Using PW91 in SIESTA, we calculated the Fermi velocity and density of states near the Fermi level of 7 crystals of four elements, and the results are collected in the table below. Each structure had first been relaxed with r2SCAN, a separate method from that used for the calculations themselves. The mean atomic mass in the table is not a calculated result, but follows directly from each formula.

| crystal | mean Fermi velocity (×10⁵ m/s) | mean atomic mass (u) | DOS within 0.2 eV of the Fermi level (states/eV per atom) |
|---|---|---|---|
| HfMoCN | 5.138 | 75.11 | 0.391 |
| TiWSiC | 3.756 | 67.95 | 0.719 |
| TaWSiC | 4.142 | 101.22 | 0.729 |
| NbWSiC | 3.844 | 79.21 | 0.789 |
| TiMoCN | 5.168 | 42.46 | 0.392 |
| ZrMoCN | 4.799 | 53.30 | 0.387 |
| NaMoSO | 4.438 | 41.75 | 0.420 |

Where the density of states near the Fermi level is higher, the Fermi velocity is usually lower. One pair that breaks the pattern is TiMoCN and ZrMoCN. Although TiMoCN has a higher density of states near the Fermi level (0.392 states/eV per atom, compared with 0.387 states/eV per atom for ZrMoCN), its Fermi velocity is higher (5.168 ×10⁵ m/s, compared with 4.799 ×10⁵ m/s). Swapping one element for those below it in its group does not change the Fermi velocity in one direction: TiMoCN 5.168 ×10⁵ m/s, ZrMoCN 4.799 ×10⁵ m/s, HfMoCN 5.138 ×10⁵ m/s.